## Crystals that contain sodium and their minimum direct gaps

Calculations with WC, run in GPAW, provide the minimum direct gaps of the 9 crystals that contain sodium listed below. The crystal structures used in these calculations had previously been relaxed with r2SCAN. The mean atomic mass is obtained from the formula, not from the computational results.

| crystal | structure | mean atomic mass (u) | minimum direct gap (eV) |
|---|---|---|---|
| NaLaTi2O6 | P4/mmm | 35.36 | 2.16 |
| Na3Y2ScO6 | C2/m | 32.31 | 4.43 |
| NaReO4 | I4_1/a | 45.53 | 3.53 |
| NaLiTa2Se6 | Amm2 | 86.57 | 1.19 |
| NaIO3 | P6_3 | 39.58 | 4.10 |
| NaAuO2 | C2/m | 62.99 | 1.56 |
| NaLaZr2O6 | P4/mmm | 44.03 | 3.30 |
| NaTeHO4 | P2_1/c | 30.80 | 2.50 |
| Na3InF6 | Fm-3m | 29.78 | 4.98 |

The extremes of the minimum direct gap in this set are Na3InF6, at 4.98 eV, and NaLiTa2Se6, at 1.19 eV, the former being the largest and the latter the smallest. A larger minimum direct gap is usually accompanied by a lower mean atomic mass in this table. Not every pair follows the trend. NaReO4, whose minimum direct gap is larger than that of NaLaTi2O6 (3.53 eV versus 2.16 eV), has a mean atomic mass of 45.53 u, which is higher than the 35.36 u found for NaLaTi2O6.